**Maximum zone-centre phonon frequency without LO shift, density of states near the Fermi level and mean nearest-neighbour distance calculated for crystals that contain aluminium**

This memo collects calculated maximum zone-centre phonon frequency without LO shift, density of states near the Fermi level and mean nearest-neighbour distance for 14 crystals that contain aluminium. The calculations were run with PBE in CP2K 2026.2.

| crystal | structure | max. phonon at Γ, no LO shift (cm⁻¹) | DOS within 0.2 eV of the Fermi level (states/eV per atom) | mean nearest-neighbour distance (Å) |
|---|---|---|---|---|
| Al3Mo | I4/mmm | 366 | 0.757 | 2.69 |
| Ta3AlC4 | Cmmm | 749 | 0.269 | 2.20 |
| AlCuIr | half-Heusler | 270 | 0.472 | 2.47 |
| ScAlBi2 | R-3m | 178 | 0.565 | 3.00 |
| Al6Co2Pt | Immm | 347 | 0.614 | 2.46 |
| AlOs2Mo | Heusler | 312 | 0.615 | 2.66 |
| AlNi | CsCl type | 293 | 0.425 | 2.50 |
| YAl2 | cubic Laves | 373 | 0.584 | 2.94 |
| AlCu | CsCl type | 238 | 0.337 | 2.60 |
| Al3W | I4/mmm | 365 | 0.668 | 2.71 |
| Al2CoCu | Heusler | 310 | 0.534 | 2.53 |
| Al3Rh | Cu3Au type | 348 | 0.319 | 2.74 |
| Al2Co | I4/mmm | 457 | 0.497 | 2.50 |
| NbAl2Ni | I-4m2 | 359 | 0.864 | 2.69 |

The maximum zone-centre phonon frequency without LO shift ranges from 178 cm⁻¹ for ScAlBi2 to 749 cm⁻¹ for Ta3AlC4. Knowing the density of states near the Fermi level of a crystal in this table says little about its maximum zone-centre phonon frequency without LO shift.